**Table of bulk modulus and volume per atom for crystals that contain indium**

This table lists the bulk modulus and volume per atom of 19 crystals that contain indium, which I calculated with optB88-vdW in CP2K.

| crystal | bulk modulus (GPa) | volume per atom (Å³) |
|---|---|---|
| ScInN2 (P3m1) | 131.73 | 15.30 |
| InAgO2 (R-3m) | 111.52 | 15.45 |
| InNi (CsCl type) | 116.88 | 15.83 |
| InN (wurtzite) | 121.38 | 16.29 |
| GaInAsN (P3m1) | 66.15 | 20.06 |
| GaInS2 (P-6m2) | 29.13 | 24.73 |
| AlGaInAs3 (P3m1) | 56.57 | 25.81 |
| YIn (CsCl type) | 59.85 | 26.57 |
| InS (R3m) | 30.09 | 27.13 |
| InBSb2 (R3m) | 48.11 | 27.54 |
| In2AsP (P-4m2) | 53.13 | 28.31 |
| InSnPBr (R3m) | 29.26 | 28.37 |
| In3As2P (I-4m2) | 51.24 | 28.92 |
| InAs (zinc blende) | 48.04 | 30.00 |
| AlInSbAs (P3m1) | 47.83 | 30.03 |
| InSe (R3m) | 26.21 | 30.85 |
| InSe (P6_3/mmc) | 25.76 | 31.01 |
| AlGaInSb3 (P3m1) | 41.57 | 32.61 |
| In2SbAs (R3m) | 40.75 | 33.50 |

Of all the crystals here, In2SbAs has the largest volume per atom (33.50 Å³) and ScInN2 the smallest volume per atom (15.30 Å³). On the whole, a larger volume per atom goes with a lower bulk modulus in this table.

In3As2P has a larger volume per atom than GaInS2 (28.92 Å³ against 24.73 Å³), yet its bulk modulus is higher (51.24 GPa against 29.13 GPa). I see the same kind of exception for InAs and InS. With 30.00 Å³, InAs has a larger volume per atom than InS with 27.13 Å³, but its bulk modulus of 48.04 GPa is higher than the 30.09 GPa of InS. The 3 crystals that contain nitrogen have a mean volume per atom of 17.22 Å³, the others one of 27.29 Å³.